Calculations with rSCAN, carried out in GPAW, yielded the volume per atom and Fermi velocity of the 13 crystals with the Heusler structure shown in the table.

| crystal | volume per atom (Å³) | mean Fermi velocity (×10⁵ m/s) |
|---|---|---|
| LiPd2Ge | 13.706 | 7.625 |
| MnRh2Sn | 15.394 | 5.922 |
| YInCu2 | 17.919 | 7.140 |
| NiRh2Sn | 14.561 | 1.843 |
| TaNbW2 | 16.771 | 6.867 |
| CuRh2Sn | 14.686 | 5.457 |
| LiGa2Rh | 13.562 | 8.967 |
| ScInCu2 | 16.104 | 6.377 |
| HfInCu2 | 16.005 | 7.728 |
| LiIn2Rh | 16.958 | 9.524 |
| LiPd2Si | 12.980 | 8.122 |
| TaWMo2 | 16.149 | 7.321 |
| NbWMo2 | 16.133 | 7.198 |

Values of Fermi velocity extend from 1.843 ×10⁵ m/s, calculated for NiRh2Sn, up to 9.524 ×10⁵ m/s, calculated for LiIn2Rh. The Fermi velocity shows no clear dependence on the volume per atom among these crystals.